Overview of the volume per atom and density of crystals of space group P1

I computed the volume per atom and density of 11 crystals of space group P1 at the PBE level with VASP, and the table below summarizes the values. The mean atomic mass in the table is not a result of the calculations but follows directly from the chemical formula.

```
crystal   volume per atom (Å³)  mean atomic mass (u)  density (g/cm³)
GeSnTe3                   30.6                 114.8             6.24
Nb2SnSe                   21.2                  95.9             7.52
ZnBe2Se3                  19.4                  53.4             4.57
Be5Te2                    17.5                  42.9             4.07
Cl                        44.4                  35.5             1.33
Si                        20.2                  28.1             2.30
Sc2BF2                    17.7                  27.7             2.61
Si4C                      16.1                  24.9             2.56
B3P2                      11.3                  18.9             2.77
Si3B5                     10.9                  17.3             2.64
Be                         7.9                   9.0             1.90
```

The volume per atom ranges from 7.9 Å³ for Be to 44.4 Å³ for Cl. In general, the mean atomic mass is higher where the volume per atom is larger, though not in every case. For Cl and Nb2SnSe, the trend is reversed: Cl has the larger volume per atom of the two (44.4 Å³ and 21.2 Å³), but the mean atomic mass of Cl (35.5 u) is lower than that of Nb2SnSe (95.9 u).